Density and maximum zone-centre phonon frequency without LO shift of crystals of space group Fmm2

This page lists the density and maximum zone-centre phonon frequency without LO shift of 6 crystals of space group Fmm2. I calculated all values with GFN1-xTB in tblite 0.8.0.

```json
[
  {"crystal": "BN", "density (g/cm³)": 2.22, "max. phonon at Γ, no LO shift (cm⁻¹)": 1255.1},
  {"crystal": "BP", "density (g/cm³)": 2.16, "max. phonon at Γ, no LO shift (cm⁻¹)": 916.6},
  {"crystal": "AlB4As5", "density (g/cm³)": 4.64, "max. phonon at Γ, no LO shift (cm⁻¹)": 880.3},
  {"crystal": "AlB6As7", "density (g/cm³)": 4.10, "max. phonon at Γ, no LO shift (cm⁻¹)": 847.6},
  {"crystal": "Si3Sn", "density (g/cm³)": 3.31, "max. phonon at Γ, no LO shift (cm⁻¹)": 473.7},
  {"crystal": "PtRu7", "density (g/cm³)": 12.91, "max. phonon at Γ, no LO shift (cm⁻¹)": 186.1}
]
```

Of all entries, BN has the highest maximum zone-centre phonon frequency without LO shift, at 1255.1 cm⁻¹, and PtRu7 has the lowest, at 186.1 cm⁻¹. Crystals with a higher density mostly have a lower maximum zone-centre phonon frequency without LO shift, though not in every case. AlB4As5 does not fit the trend. Compared with Si3Sn, its density is higher (4.64 g/cm³ against 3.31 g/cm³), while its maximum zone-centre phonon frequency without LO shift is higher (880.3 cm⁻¹ against 473.7 cm⁻¹).